Crystals that contain rubidium: band gaps

For 10 crystals that contain rubidium, the band gaps were calculated with optB86b-vdW, using VASP 6.6.1. The values are given in the table below. All calculations were performed on structures previously relaxed with PBEsol. The values of the mean atomic mass follow directly from the chemical formula and are not calculated results.

| crystal | structure | mean atomic mass (u) | band gap (eV) |
|---|---|---|---|
| RbMnF3 | cubic perovskite | 39.5 | 2.802 |
| RbFeF3 | cubic perovskite | 39.7 | 0.000 |
| RbScRu2O6 | I-42m | 42.9 | 0.000 |
| Rb2MnAgF6 | Fm-3m | 44.8 | 0.000 |
| Rb2WCl6 | Fm-3m | 63.1 | 0.000 |
| RbAuO2 | Cmcm | 78.6 | 1.473 |
| Rb2SnBr6 | Fm-3m | 85.5 | 1.131 |
| Rb4ZrPtBr12 | P-3m1 | 88.2 | 1.393 |
| Rb2SrSnIBr5 | Pmmm | 90.4 | 1.214 |
| Rb2Ag8Te3Se3 | Pmm2 | 103.4 | 0.000 |

No clear relation between the band gap and the mean atomic mass is seen in this table.